Below you will find 17 crystals of space group I4/m, each with its mean nearest-neighbour distance, density, maximum zone-centre phonon frequency without LO shift and minimum optical phonon frequency as calculated in MACE 0.3.16 with MACE-MPA-0.

```
crystal      mean nearest-neighbour distance (Å)  density (g/cm³)  max. phonon at Γ, no LO shift (cm⁻¹)  min. optical phonon at Γ (cm⁻¹)
Sr2TiRuS6                                  2.526            4.125                                 381.1                           −161.6
Ca2ZrTiO6                                  2.083            4.163                                 799.0                           −147.0
Sr5TeSe4                                   3.129            4.498                                 154.4                             62.1
Sr2ZrNbS2O4                                2.309            4.796                                 621.4                           −116.4
Sc2ZnGeO6                                  1.934            5.010                                 856.6                           −318.5
Sr2RuMoO6                                  2.137            6.032                                 508.0                            −42.3
Sr2NbBiO6                                  2.176            6.186                                 713.4                           −113.0
Sr2HfTiO6                                  2.125            6.315                                 795.3                            −40.0
Ba4PbO5                                    2.731            6.561                                 275.9                           −223.1
Sr2SnPbO6                                  2.200            6.818                                 670.9                           −106.8
Sr2HfSnO6                                  2.186            6.856                                 743.6                            −75.2
Ce2AlRuO6                                  2.012            7.241                                 685.3                           −148.9
La2SnPbO6                                  2.175            7.355                                 669.9                           −218.2
LaTaPb2O6                                  2.176            8.779                                 741.6                           −118.8
HfSnPb2O6                                  2.201            9.543                                 722.2                            −78.8
Au4TeSe5                                   2.751            9.854                                 148.0                             26.2
Ni4Re                                      2.514           11.965                                 263.4                            165.1
```

Of the crystals in the table, Sc2ZnGeO6 has the highest maximum zone-centre phonon frequency without LO shift (856.6 cm⁻¹) and Au4TeSe5 the lowest maximum zone-centre phonon frequency without LO shift (148.0 cm⁻¹). The mean nearest-neighbour distance and the maximum zone-centre phonon frequency without LO shift mostly move in opposite directions here, with a larger mean nearest-neighbour distance usually meaning a lower maximum zone-centre phonon frequency without LO shift. An example that does not fit is HfSnPb2O6, whose mean nearest-neighbour distance of 2.201 Å is larger than the 2.137 Å of Sr2RuMoO6, while its maximum zone-centre phonon frequency without LO shift, at 722.2 cm⁻¹, is higher than the 508.0 cm⁻¹ of Sr2RuMoO6. Averaged over the 13 crystals that contain oxygen, the maximum zone-centre phonon frequency without LO shift is 677.2 cm⁻¹. For the remaining crystals the mean is 236.7 cm⁻¹. Before you use these phonon frequencies, keep in mind that any negative value stands for an imaginary frequency. Such a frequency shows that the structure given here is not stable.